## Bulk modulus and Young's modulus across crystals that contain lanthanum

We now look at 9 crystals that contain lanthanum. Their bulk modulus and Young's modulus, as given below, come from MACE-MPA-0 calculations carried out in MACE 0.3.16.

```
crystal            bulk modulus (GPa)  Young's modulus (GPa)
La8SnPb5 (I-4)                   34.1                     54
LaTaSn2O6 (C2/m)                 85.9                    103
La2VAlO6 (P4/mmm)               183.4                    223
Ba2LaRuO6 (R-3)                 121.7                     81
La2TiPbO6 (R-3)                  96.7                    104
LaYCO (R3m)                     130.0                    176
LaScB2O6 (R-3)                  127.8                    125
LaAl2BiO6 (R3)                  154.3                    228
LaAuS2 (Pnnm)                    45.7                     40
```

There is a general tendency for the bulk modulus to be higher in crystals whose Young's modulus is higher. Not every pair follows this. Although La8SnPb5 has a higher Young's modulus than LaAuS2 (54 GPa against 40 GPa), its bulk modulus is lower (34.1 GPa against 45.7 GPa). The highest Young's modulus in the table belongs to LaAl2BiO6 (228 GPa). The lowest Young's modulus belongs to LaAuS2 (40 GPa).